Listed below are 18 crystals of space group R3m with their elastic constant C13, shear modulus, volume per atom and minimum optical phonon frequency, each worked out in MACE 0.3.16 with MACE-MPA-0.

| crystal | C13 (GPa) | shear modulus (GPa) | volume per atom (Å³) | min. optical phonon at Γ (cm⁻¹) |
|---|---|---|---|---|
| HfTa2MoC4 | 230 | 199.92 | 11.253 | 70.1 |
| HfVWC2 | 190 | 98.02 | 12.036 | 86.2 |
| TaNb2AlCo8 | 167 | 70.46 | 12.503 | 41.7 |
| TaNbMnMo3 | 125 | 66.77 | 15.867 | 101.3 |
| ZrWSiC | 93 | 58.12 | 14.228 | 90.4 |
| ZrHfSn2O6 | 71 | 45.59 | 15.189 | 60.7 |
| MgCo4O5 | 96 | 43.36 | 12.336 | 62.4 |
| Fe3GeSn | 32 | 42.98 | 15.035 | 78.0 |
| Si5Ge2C3 | 85 | 41.68 | 14.809 | 57.2 |
| Al5P3N2 | 76 | 41.08 | 16.428 | 70.2 |
| SrTiNi2Sb2 | 41 | 36.77 | 21.686 | 74.4 |
| RbLuSO | 29 | 36.30 | 20.991 | 61.2 |
| Cu4SiP10 | 47 | 35.56 | 16.811 | 85.3 |
| EuGdO2 | 49 | 33.96 | 20.289 | 68.6 |
| Al4GaBiAs4 | 44 | 27.39 | 24.846 | 34.4 |
| Al4As2PN | 62 | 27.06 | 19.293 | 61.4 |
| Al3In2Sb4As | 28 | 21.02 | 30.862 | 27.9 |
| GeTe | 20 | 14.93 | 28.588 | 109.5 |

No crystal here goes above the volume per atom of Al3In2Sb4As, which is 30.862 Å³, or below that of HfTa2MoC4, which is 11.253 Å³. The volume per atom and the shear modulus mostly pull in opposite directions here: a larger volume per atom usually comes with a lower shear modulus. TaNbMnMo3 goes against this: its volume per atom is larger than that of MgCo4O5 (15.867 Å³ against 12.336 Å³), yet its shear modulus is higher (66.77 GPa against 43.36 GPa). The 3 crystals that contain arsenic have a mean volume per atom of 25.000 Å³. The others average 16.537 Å³. Keep in mind that these calculations say nothing about whether every crystal here can be made, and some are known only on paper.